**Results for elastic constant C11 and transverse speed of sound of crystals of four elements**

In the table that follows, 6 crystals of four elements are listed together with their elastic constant C11 and transverse speed of sound, as calculated with SevenNet-l3i5+D3(BJ) in SevenNet.

```
crystal	structure	C11 (GPa)	transverse speed of sound (km/s)
ZnCd3Te2Se2	P3m1	62	1.472
CeCuGeH	P-3m1	192	2.396
ScAlGa2S6	R3	146	2.769
ScGaCu2O4	P-3m1	203	2.955
Na2La2Si3O10	I4/mmm	164	3.628
YSc5In2N8	R3m	350	4.395
```

At one end of the range lies YSc5In2N8, with a transverse speed of sound of 4.395 km/s, and at the other end lies ZnCd3Te2Se2, with a transverse speed of sound of 1.472 km/s. Crystals with a higher elastic constant C11 tend to have a higher transverse speed of sound as well. The tendency does not hold for CeCuGeH and ScAlGa2S6. Here CeCuGeH has the higher elastic constant C11 (192 GPa, against 146 GPa for ScAlGa2S6), but its transverse speed of sound, 2.396 km/s, is lower than the 2.769 km/s found for ScAlGa2S6. A mean transverse speed of sound of 3.373 km/s is obtained for the 3 crystals that contain scandium, as compared with 2.499 km/s for the others.